Table of band gap, volume per atom and density for crystals that contain beryllium

For 7 crystals that contain beryllium, the band gap, volume per atom and density were calculated with r2SCAN, using VASP, and are collected in the table. The mean atomic mass was obtained from the formula, not from the calculations.

```
crystal,structure,band gap (eV),volume per atom (Å³),density (g/cm³),mean atomic mass (u)
BeAl,WC type,0.0,12.614,2.37,18.00
TiBeCo2,Heusler,0.0,10.655,6.81,43.69
MgBe2As2,P-3m1,0.8,15.887,4.02,38.43
ZnBeSe2,P-4m2,3.0,19.895,4.85,58.08
BeCdSe2,P-4m2,2.0,22.521,5.15,69.84
ZnBeGeSnP4,Ama2,0.2,19.957,4.05,48.70
Be2AlNi3,P-3m1,0.0,9.826,6.23,36.85
```

The volume per atom ranges from 9.826 Å³ for Be2AlNi3 to 22.521 Å³ for BeCdSe2. In general, the mean atomic mass is higher where the volume per atom is larger. An exception is seen for BeAl and TiBeCo2: BeAl has the larger volume per atom of the two (12.614 Å³ against 10.655 Å³), yet its mean atomic mass is lower (18.00 u against 43.69 u).